The elastic constant C11, mean nearest-neighbour distance, elastic constant C12 and elastic constant C13 of 10 crystals of four elements are collected here. Each value is the result of a calculation with PET-OMat-S in UPET.

| crystal | structure | C11 (GPa) | mean nearest-neighbour distance (Å) | C12 (GPa) | C13 (GPa) |
|---|---|---|---|---|---|
| Ca2MgCdO4 | P3m1 | 119.70 | 2.1820 | 90.9 | 61 |
| LiCo4Bi2P | P4/mmm | 101.00 | 2.3909 | 62.9 | 26 |
| Ba2CeCrS6 | P4/mmm | 97.49 | 2.6438 | 29.0 | 25 |
| La2AlNiO6 | R-3 | 198.84 | 2.0260 | 147.8 | 91 |
| HfCrW2N2 | P4mm | 456.87 | 2.1376 | 273.1 | 170 |
| Ti2Pt2SiGe | R3m | 254.31 | 2.5495 | 117.7 | 104 |
| Cd3Hg3Te5Se | P3m1 | 53.06 | 2.8317 | 28.2 | 21 |
| YAl3NiPd | P6_3/mmc | 177.31 | 2.6508 | 60.0 | 78 |
| ScAl2InN4 | R3m | 405.03 | 2.1497 | 135.8 | 79 |
| Hf2Si4Ge5C | P3m1 | 66.77 | 2.3256 | 57.2 | 68 |

Among these crystals, Cd3Hg3Te5Se has the largest mean nearest-neighbour distance (2.8317 Å) and La2AlNiO6 the smallest mean nearest-neighbour distance (2.0260 Å). Crystals with a larger mean nearest-neighbour distance tend to have a lower elastic constant C12.

Compare Ti2Pt2SiGe with Hf2Si4Ge5C. With 2.5495 Å against 2.3256 Å, Ti2Pt2SiGe has the larger mean nearest-neighbour distance. Its elastic constant C12, however, is higher, at 117.7 GPa against 57.2 GPa. The mean nearest-neighbour distance alone does not settle the elastic constant C12. HfCrW2N2 and ScAl2InN4 are close in mean nearest-neighbour distance (2.1376 Å, 2.1497 Å) yet differ clearly in elastic constant C12 (273.1 GPa, 135.8 GPa).